Films that contain arsenic: calculated ionisation energy, electron affinity and band gap

For 9 films that contain arsenic, the ionisation energy, electron affinity and band gap listed in the table are results of calculations carried out with CP2K at the optB88-vdW level. The crystal structures used here had previously been relaxed with r2SCAN.

```
crystal           crystal structure   film  ionisation energy (eV)  electron affinity (eV)  band gap (eV)
Ga5AsP3N(100)                  Imm2  7.5 Å                   5.147                     4.7          0.454
Al2GaAsP2(11-20)               P3m1  7.8 Å                   5.694                     4.3          1.385
Al4GaAs5(010)                    Cm  8.0 Å                   5.494                     4.2          1.279
GaInAs2(11-20)                  R3m  8.3 Å                   5.093                     4.2          0.941
AlGa2SbAs2(100)               I-4m2  8.2 Å                   4.902                     4.1          0.799
CdSnAs2(11-20)                 R-3m  4.0 Å                   5.329                     4.1          1.257
AlGa3As2P2(010)                  Cm  3.9 Å                   5.712                     3.9          1.853
Sr2Au2AsP(11-20)              P-6m2  8.8 Å                   3.945                     3.5          0.416
BaAgAs(11-20)              P6_3/mmc  4.5 Å                   3.580                     2.8          0.740
```

- Of the crystals in the table, AlGa3As2P2(010) has the highest ionisation energy, at 5.712 eV, while BaAgAs(11-20) has the lowest, at 3.580 eV.
- On the whole, the band gap and the ionisation energy rise together: where the band gap is larger, the ionisation energy is usually higher too.
- A counterexample is provided by AlGa2SbAs2(100), whose band gap is larger than that of Ga5AsP3N(100) (0.799 eV against 0.454 eV) while its ionisation energy is lower (4.902 eV against 5.147 eV).
- For the 6 crystals that contain gallium, the mean ionisation energy comes to 5.340 eV, and for the remaining crystals to 4.285 eV.